Band gaps in crystals of space group Cm that contain boron

Here we collect the band gaps of 11 crystals of space group Cm that contain boron. The values come from calculations with PBE, run in the unnamed plane-wave code. The column for mean atomic mass does not come from the calculations. It is taken from the formula. These calculations do not show whether all of these crystals can be made. Some exist only on paper.

```json
[
  {"crystal": "ScNb2VB4", "mean atomic mass (u)": 40.62, "band gap (eV)": 0.00},
  {"crystal": "Fe4Ni3PdB8", "mean atomic mass (u)": 37.02, "band gap (eV)": 0.00},
  {"crystal": "Fe4NiPd3B8", "mean atomic mass (u)": 42.99, "band gap (eV)": 0.00},
  {"crystal": "ScBP2", "mean atomic mass (u)": 29.43, "band gap (eV)": 0.00},
  {"crystal": "FeCoNi4B6", "mean atomic mass (u)": 34.53, "band gap (eV)": 0.00},
  {"crystal": "GaB5As6", "mean atomic mass (u)": 47.78, "band gap (eV)": 0.52},
  {"crystal": "Al2GaB3P6", "mean atomic mass (u)": 28.50, "band gap (eV)": 0.57},
  {"crystal": "AlGa3B2P6", "mean atomic mass (u)": 36.97, "band gap (eV)": 0.89},
  {"crystal": "Sc2Al3BN6", "mean atomic mass (u)": 22.14, "band gap (eV)": 2.55},
  {"crystal": "ScAl2GaB2N6", "mean atomic mass (u)": 22.86, "band gap (eV)": 2.75},
  {"crystal": "Al2BN3", "mean atomic mass (u)": 17.80, "band gap (eV)": 4.31}
]
```

The band gap tends to fall as the mean atomic mass rises. When the mean atomic mass is higher, the band gap is mostly smaller. GaB5As6 and Fe4Ni3PdB8 break the pattern. The mean atomic mass is 47.78 u for GaB5As6 and 37.02 u for Fe4Ni3PdB8. The band gap is 0.52 eV for GaB5As6 and 0.00 eV for Fe4Ni3PdB8, so that of GaB5As6 is larger. The 3 crystals that contain nitrogen have a mean band gap of 3.20 eV. The others have a mean of 0.25 eV.